The table lists formation energy and minimum optical phonon frequency for 10 crystals of space group P4/mmm. All values were calculated with MACE-MPA-0 in MACE.

```
crystal      formation energy (eV/atom)  min. optical phonon at Γ (cm⁻¹)
Y8Te3SO8                        −3.0642                              −48
Cd2Sn2Te3Se                     −0.3391                              −53
Mn3Zn4Re                         0.1447                              −72
HfCd2SnO6                       −1.8506                             −174
ZrHfO4                          −3.5544                             −200
Ni6PbSb                         −0.0059                               84
Eu2TeS                          −1.8077                               37
RuWN2                            0.3419                             −392
CuMo                             0.2293                              142
CsGaRe2O6                       −1.4107                               84
```

Sorting by minimum optical phonon frequency gives no clear order in formation energy. The two look unrelated in this set. Group the crystals. 4 of them contain oxygen, with a mean formation energy of −2.4700 eV/atom. The others give a mean of −0.2395 eV/atom.

Read the negative entries in this table as imaginary frequencies. An imaginary frequency means that the structure is not stable in this form. These results say nothing about whether each crystal can be made. Some of them exist only on paper.